**Computed density and mean nearest-neighbour distance of crystals that contain antimony**

Below are 11 crystals that contain antimony with their density and mean nearest-neighbour distance. The values were calculated with PET-OMAD-S, using UPET 0.3.1. For completeness: the mean atomic mass is derived from the formula alone.

| crystal | density (g/cm³) | mean atomic mass (u) | mean nearest-neighbour distance (Å) |
|---|---|---|---|
| Ca4In4Sb3As (R3m) | 4.974 | 88 | 2.925 |
| AlGa2In2Sb5 (Imm2) | 5.385 | 100 | 2.695 |
| Ga3Sb2P5 (R3m) | 4.711 | 61 | 2.419 |
| VRh6Sb (P4/mmm) | 11.681 | 99 | 2.653 |
| Ag3Sb (P-6m2) | 9.627 | 111 | 2.894 |
| GaIn4Sb2P3 (Cm) | 5.226 | 87 | 2.539 |
| NaLi2Sb (Heusler) | 3.399 | 40 | 2.931 |
| In4SbAs2P (Pm) | 5.449 | 95 | 2.620 |
| InCdSbS (R3m) | 5.322 | 95 | 2.611 |
| Ga2SbP (P-4m2) | 5.052 | 73 | 2.456 |
| Sc4SbP3 (Pm-3m) | 4.139 | 49 | 2.704 |

As a tendency, a higher mean atomic mass goes with a higher density. Compare Ca4In4Sb3As with GaIn4Sb2P3: mean atomic mass 88 u against 87 u, density 4.974 g/cm³ against 5.226 g/cm³. The mean atomic mass of Ca4In4Sb3As is higher, and still its density is lower. Ca4In4Sb3As is less dense than GaIn4Sb2P3 because its volume per atom is larger, 29.481 Å³ against 27.499 Å³. This holds although its atoms are heavier, as density is mean atomic mass over volume per atom. Of the crystals in the table, VRh6Sb has the highest density, 11.681 g/cm³, and NaLi2Sb the lowest density, 3.399 g/cm³. Close in mean atomic mass (100 u for AlGa2In2Sb5, 99 u for VRh6Sb), the two differ clearly in density: 5.385 g/cm³ and 11.681 g/cm³.